## Worked example: volume per atom and density of crystals of space group I4/mmm

Here we look at 11 crystals of space group I4/mmm. Their volume per atom and density, given in the table, come from calculations with PBE carried out in VASP. Unlike the other columns, the mean atomic mass needs no calculation of this kind, since it follows from the formula.

| crystal | volume per atom (Å³) | density (g/cm³) | mean atomic mass (u) |
|---|---|---|---|
| Ir3Bi | 17.04 | 19.14 | 196.41 |
| Nb | 18.44 | 8.37 | 92.91 |
| SnO3 | 10.21 | 6.78 | 41.68 |
| La2S | 29.32 | 5.85 | 103.29 |
| Ga2Te2S | 25.36 | 5.59 | 85.34 |
| InB3 | 11.70 | 5.22 | 36.81 |
| Al2GaN3 | 8.88 | 5.17 | 27.62 |
| KNd2Sb3 | 42.50 | 4.51 | 115.48 |
| MgCd2SeS2 | 28.09 | 3.86 | 65.37 |
| ZnBe4Te | 16.42 | 3.86 | 38.17 |
| Mg2Se | 22.04 | 3.20 | 42.53 |

- The volume per atom ranges from 8.88 Å³ for Al2GaN3 up to 42.50 Å³ for KNd2Sb3.
- There is a general tendency for the mean atomic mass to be higher in crystals whose volume per atom is larger, even if not every pair follows it.
- A case that runs against it is MgCd2SeS2, whose volume per atom of 28.09 Å³ exceeds the 17.04 Å³ of Ir3Bi, while its mean atomic mass of 65.37 u is lower than the value for Ir3Bi, 196.41 u.
- Among the crystals, 3 contain sulfur. Their mean volume per atom is 27.59 Å³, against 18.40 Å³ for the others.

The calculations use PBE, which usually gives slightly larger volumes than measured and therefore slightly lower densities.